Below are calculated values of the minimum optical phonon frequency and mean nearest-neighbour distance for 10 crystals that contain oxygen. The method is MACE-MPA-0, and the program is MACE 0.3.16.

| crystal | structure | min. optical phonon at Γ (cm⁻¹) | mean nearest-neighbour distance (Å) |
|---|---|---|---|
| MoTe3O12 | Pmmm | −213.1 | 1.9071 |
| Ga3ClO4 | P4/mmm | −183.2 | 2.0908 |
| LaScAl2O6 | Imm2 | −117.0 | 1.9773 |
| Ba3ZrPb2O9 | P-3m1 | −94.6 | 2.3169 |
| In3AgO2 | R-3m | −69.1 | 2.1700 |
| RbHf2GaO6 | P4/mmm | 34.8 | 2.0833 |
| LiAgBi2O6 | R3 | 61.6 | 2.1450 |
| YAl2GaO6 | Cm | 83.2 | 1.8786 |
| YTlO3 | R32 | 91.8 | 2.2453 |
| AlInO3 | Cc | 97.3 | 1.8400 |

The mean nearest-neighbour distance is largest for Ba3ZrPb2O9, with 2.3169 Å. It is smallest for AlInO3, with 1.8400 Å. No clear link between the minimum optical phonon frequency and the mean nearest-neighbour distance can be seen here.

A negative entry in the table marks an imaginary phonon frequency. It indicates that the structure is unstable in this form.